For 13 crystals that contain strontium I computed the volume per atom and density with PET-OMat-S in UPET. The table gives the results.

```
crystal	structure	volume per atom (Å³)	density (g/cm³)
SrCa5	C2/m	44.066	1.809
Sr2LiPt	Cm	32.786	4.777
SrTi2Si2	P4mm	27.385	2.905
SrCd2S3	Cmmm	26.801	4.220
SrGa2	I4_1/amd	25.903	4.852
BaSr2Sn3O6	C2	18.807	5.627
SrEuO2	Pm	17.021	6.624
SrCo2SeC	I4mm	15.501	6.352
Sr2ZrHfO6	I4/m	14.045	6.396
BaSrZrVO6	F-43m	13.561	5.671
Ba3SrMn4O12	P-3m1	13.128	5.764
Sr2MnFeO6	Fm-3m	11.911	5.326
SrYCo4C4	F222	11.595	6.592
```

In general, where the density is higher, the volume per atom tends to be smaller. Compared with Sr2MnFeO6, SrEuO2 has a higher density (6.624 g/cm³ against 5.326 g/cm³) and still a volume per atom that is larger (17.021 Å³ against 11.911 Å³). SrEuO2 is denser than Sr2MnFeO6 even though it has the larger volume per atom. The reason is that its atoms are heavier on average, 67.89 u against 38.20 u. Averaged over the 6 crystals that contain oxygen, the volume per atom is 14.745 Å³, against 26.291 Å³ for the rest. SrCa5 has the largest volume per atom in the table (44.066 Å³), and SrYCo4C4 has the smallest volume per atom (11.595 Å³).